This page collects 13 crystals that contain lithium together with their minimum direct gaps, which we calculated with LDA (VWN) using FLEUR. Structure relaxation was done separately with PBE before the calculations shown here. The mean atomic mass is included for reference and is fixed by the formula, not by any calculation.

<table>
<tr><th>crystal</th><th>minimum direct gap (eV)</th><th>mean atomic mass (u)</th></tr>
<tr><td>LiBiO3 (R-3c)</td><td>0.612</td><td>53</td></tr>
<tr><td>Li2NbCo3O8 (R-3m)</td><td>0.637</td><td>29</td></tr>
<tr><td>LiCuS (P6_3/mmc)</td><td>0.709</td><td>34</td></tr>
<tr><td>LiCoO2 (R-3m)</td><td>0.865</td><td>24</td></tr>
<tr><td>LiAg3Cl4 (C2/m)</td><td>1.211</td><td>59</td></tr>
<tr><td>Li2MoSnO6 (R3)</td><td>2.310</td><td>32</td></tr>
<tr><td>Li2TaSbO6 (P4/m)</td><td>2.346</td><td>41</td></tr>
<tr><td>Li2HfMoO6 (R3)</td><td>2.525</td><td>38</td></tr>
<tr><td>LiNbO3 (R-3c)</td><td>2.564</td><td>30</td></tr>
<tr><td>LiTaO3 (R-3c)</td><td>3.184</td><td>47</td></tr>
<tr><td>Li2TaNbO6 (R3)</td><td>3.487</td><td>38</td></tr>
<tr><td>NaLiBrCl (R3m)</td><td>4.135</td><td>36</td></tr>
<tr><td>CaLiInF6 (P-31c)</td><td>5.269</td><td>31</td></tr>
</table>

The minimum direct gap does not follow the mean atomic mass in any recognisable pattern across this set.